Point defects in crystals that contain ruthenium: change in volume per atom and distance to the site's neighbours

In this exercise we look at 12 point defects in crystals that contain ruthenium. Their change in volume per atom and distance to the site's neighbours were calculated with PET-OMat-S, using UPET, and are listed in the table.

```
crystal     crystal structure                      defect  change in volume (%)  mean distance to neighbours (Å)
NiPd2RuGe2              P-4m2  Fe-doped, cell of 24 atoms                 -0.42                           2.8960
AlRu                CsCl type                    12.5% As                  2.32                           2.7265
Ga3Ru                P4_2/mnm                    4.17% Pb                  1.66                           2.6762
Co3Ru2Si5              P4/mmm  Ir-doped, cell of 40 atoms                  1.29                           2.6683
IrRu5                     R32  Co-doped, cell of 24 atoms                 -1.08                           2.6647
Hf2Ru2AsP                 P-6  Si-doped, cell of 36 atoms                 -0.27                           2.6508
CoRuSi                  P-62m  Al-doped, cell of 27 atoms                  0.56                           2.5470
Hf3Ru2                 P6_3/m  Fe-doped, cell of 30 atoms                 -1.18                           2.2236
RuB2                     Pmmn  Fe-doped, cell of 24 atoms                 -1.85                           2.1305
RuO2                   rutile                    12.5% Co                 -1.82                           1.9472
Ba2LaRuO6                 P-1  Co-doped, cell of 40 atoms                 -1.63                           1.9404
LiRuF6                    R-3  Co-doped, cell of 32 atoms                 -2.80                           1.7886
```

On the whole, the change in volume per atom is larger where the distance to the site's neighbours is larger. The tendency does not hold for Fe-doped NiPd2RuGe2 and Ir-doped Co3Ru2Si5: Fe-doped NiPd2RuGe2 has the larger distance to the site's neighbours, 2.8960 Å against 2.6683 Å, but a smaller change in volume per atom, -0.42 % against 1.29 %. Similar distance to the site's neighbours does not mean similar change in volume per atom. For Ga3Ru with 4.17% Pb and Co-doped IrRu5 the distance to the site's neighbours is 2.6762 Å and 2.6647 Å, the change in volume per atom 1.66 % and -1.08 %. Fe-doped NiPd2RuGe2 has the largest distance to the site's neighbours in the table, 2.8960 Å, and Co-doped LiRuF6 the smallest, 1.7886 Å.